### Exercise: ionisation energy, electron affinity and band gap across films with (001) faces that contain germanium

In this exercise we work with 15 films with (001) faces that contain germanium, whose ionisation energy, electron affinity and band gap were computed at the PBE level in GPAW.

```
crystal        crystal structure                    film  ionisation energy (eV)  electron affinity (eV)  band gap (eV)
SiGe4(001)                  C2/m         5.5 Å, H-capped                     5.2                   3.165          2.014
Si2Ge(001)                  C2/m         4.5 Å, H-capped                     5.1                   3.318          1.732
SiGe(001)                   Pmma         5.6 Å, H-capped                     5.3                   3.383          1.875
Si3Ge(001)                  P2/m         6.8 Å, H-capped                     4.6                   3.592          1.047
Ge(001)                 P4_32_12         7.2 Å, H-capped                     5.2                   3.745          1.441
ZrGeO4(001)               I4_1/a                   8.0 Å                     7.5                   3.846          3.644
SiGe2(001)                  Cmcm        13.1 Å, H-capped                     4.3                   3.983          0.362
SiGe2Sn(001)                C2/m        14.2 Å, H-capped                     4.5                   4.068          0.429
Ge5Sn(001)                  C2/m        10.7 Å, H-capped                     4.6                   4.089          0.500
SiGeSn2(001)                C2/m         7.5 Å, H-capped                     4.9                   4.111          0.748
SiGeO4(001)               P2_1/c                   7.1 Å                     7.1                   4.140          3.006
Al4GeO8(001)                C2/m                   7.6 Å                     6.6                   4.896          1.698
Ge5Se2O8(001)                  –  9 Å, Se at the surface                     6.3                   5.118          1.204
GeO2(001)                   Pbcn                   9.7 Å                     7.5                   5.310          2.200
Ge3SO5(001)                    –  11 Å, S at the surface                     7.0                   5.379          1.572
```

Next, set ionisation energy against band gap. On the whole, the crystals with a higher ionisation energy are those with a larger band gap. Against the tendency, Ge5Se2O8(001) combines a higher ionisation energy than Si2Ge(001) (6.3 eV against 5.1 eV) with a band gap that is smaller (1.204 eV against 1.732 eV). Turning to Ge3SO5(001) and SiGe4(001), we meet another exception. The ionisation energy is higher for Ge3SO5(001) (7.0 eV) than for SiGe4(001) (5.2 eV), yet the band gap of Ge3SO5(001) is smaller, at 1.572 eV compared with 2.014 eV for SiGe4(001).